### Table of density, longitudinal speed of sound and Poisson's ratio for crystals of space group R-3m

LAMMPS was used with rigid-ion Morse for all entries. The table holds density, longitudinal speed of sound and Poisson's ratio. It covers 7 crystals of space group R-3m.

| crystal | density (g/cm³) | longitudinal speed of sound (km/s) | Poisson's ratio |
|---|---|---|---|
| Mg3ZnSi2O8 | 3.98 | 9.0 | 0.27 |
| Ca3ZnO4 | 4.16 | 6.9 | 0.32 |
| Mg4ZnO5 | 4.27 | 8.5 | 0.25 |
| Mg3ZnGe2O8 | 4.75 | 7.8 | 0.29 |
| MgCoO2 | 5.02 | 7.7 | 0.25 |
| CaZnO2 | 5.07 | 6.7 | 0.30 |
| Mg3ZnSn2O8 | 5.19 | 6.5 | 0.35 |

Compare the density with the longitudinal speed of sound. Crystals with a higher density mostly have a lower longitudinal speed of sound. This is a tendency, not a rule. Not every pair fits. Mg3ZnGe2O8 has the higher density, 4.75 g/cm³ compared with 4.16 g/cm³ for Ca3ZnO4. Its longitudinal speed of sound, 7.8 km/s, is higher than the 6.9 km/s of Ca3ZnO4. Among these crystals, Mg3ZnSn2O8 has the highest density. Mg3ZnSi2O8 has the lowest one.